Calculated phonon-limited hole mobility at 300 K and mean nearest-neighbour distance for crystals that contain boron

For 6 crystals that contain boron I give here the phonon-limited hole mobility at 300 K and mean nearest-neighbour distance. The values come from my own calculations with r2SCAN+D3(BJ), run in VASP. For the mobility, the bands were fitted to HSE06 in VASP, and the electron–phonon couplings come from a GGA in Quantum ESPRESSO. I did not calculate the mean atomic mass: it follows from the formula alone.

| crystal | structure | hole mobility at 300 K (cm²/(V s)) | mean nearest-neighbour distance (Å) | mean atomic mass (u) |
|---|---|---|---|---|
| BS | R-3m | 164 | 1.82 | 21 |
| AlBAsN | Amm2 | 100 | 1.66 | 32 |
| GaBAsN | Amm2 | 111 | 1.67 | 42 |
| GaBAsN | P-6m2 | 726 | 1.89 | 42 |
| InBAsN | Amm2 | 105 | 1.72 | 54 |
| BTe | R-3m | 567 | 1.99 | 69 |

I see a general tendency for the phonon-limited hole mobility at 300 K to be higher in crystals whose mean nearest-neighbour distance is larger. The tendency does not hold for InBAsN and GaBAsN (Amm2): with 1.72 Å the mean nearest-neighbour distance of InBAsN is larger than the 1.67 Å of GaBAsN (Amm2), while the phonon-limited hole mobility at 300 K of InBAsN, 105 cm²/(V s), is lower than that of GaBAsN (Amm2), 111 cm²/(V s). I find the highest phonon-limited hole mobility at 300 K for GaBAsN (P-6m2) and the lowest for AlBAsN, at 726 cm²/(V s) and 100 cm²/(V s) respectively.